Calculations with LDA in SIESTA 5.4.2 provided the effective electron mass and band gap of 12 crystals that contain cadmium, which are listed in the table below. Before these calculations, all structures were relaxed with PBEsol.

| crystal | structure | electron mass (mₑ) | band gap (eV) |
|---|---|---|---|
| MgZn6CdO8 | Cm | 0.16 | 0.9 |
| Ga2CdS4 | I-4 | 0.21 | 2.2 |
| Ga2CdSe4 | I-4 | 0.13 | 1.3 |
| CdSnO3 | R-3 | 0.16 | 1.0 |
| MnCdS2 | Cm | 1.24 | 1.1 |
| MgZnCdHgS4 | P3 | 0.13 | 1.1 |
| Al2CdTe4 | I-4 | 0.18 | 1.7 |
| Mg3Zn3CdHg5S12 | P31m | 0.11 | 0.8 |
| ZnCdSiO4 | I2_12_12_1 | 0.32 | 2.2 |
| CaCdS2O8 | Amm2 | 0.53 | 3.3 |
| Mg4CdO5 | I-4m2 | 0.33 | 1.8 |
| Zn2CdHgS4 | P3m1 | 0.11 | 0.7 |

Crystals with a larger band gap tend to have a larger effective electron mass as well. Ga2CdS4 and MnCdS2 run against this tendency. Ga2CdS4 has the larger band gap of the two (2.2 eV and 1.1 eV), while its effective electron mass is smaller (0.21 mₑ and 1.24 mₑ).

Calculations such as these cannot establish that every crystal here can be made, and some of the crystals exist only on paper.